I ran r2SCAN calculations in VASP on 7 point defects in crystals that contain tin to get their maximum shift of a host atom, density of states near the Fermi level and outward shift of the neighbours. The table gives the results.

| crystal | crystal structure | defect | max. shift of a host atom (Å) | DOS within 0.4 eV of the Fermi level (states/eV per atom) | mean outward shift of neighbours (Å) |
|---|---|---|---|---|---|
| Si3GeSnC3 | P3m1 | Sn-on-Ge antisite, cell of 32 atoms | 0.5 | 0.13 | 0.35 |
| Si4Ge2SnC3 | P3m1 | Si-on-C antisite (next to 3 Si and 1 Sn), cell of 30 atoms | 0.3 | 0.13 | 0.26 |
| Si4GeSnC4 | P3m1 | C vacancy (site 1 of 4), cell of 29 atoms | 1.4 | 0.14 | -0.26 |
| Ge3Sn | P3m1 | Sn-on-Ge antisite (site 5 of 6), cell of 32 atoms | 0.1 | 0.16 | 0.11 |
| SnSb | rock salt | Sb-on-Sn antisite, cell of 32 atoms | 0.0 | 0.43 | 0.01 |
| Mn2AlGaSn2 | P4mm | Sn-on-Ga antisite, cell of 24 atoms | 0.2 | 0.45 | 0.08 |
| CdSnAs2 | R-3m | As-on-Sn antisite, cell of 28 atoms | 0.1 | 0.49 | -0.09 |

- For the 4 entries that contain germanium, the mean density of states near the Fermi level comes to 0.14 states/eV per atom, compared with 0.46 states/eV per atom for all others.
- Where the density of states near the Fermi level is higher, the maximum shift of a host atom tends to be smaller, with some exceptions.
- The C vacancy in Si4GeSnC4 does not fit this: its density of states near the Fermi level is higher than that of the Si-on-C antisite in Si4Ge2SnC3 (0.14 states/eV per atom against 0.13 states/eV per atom), yet its maximum shift of a host atom is larger (1.4 Å against 0.3 Å).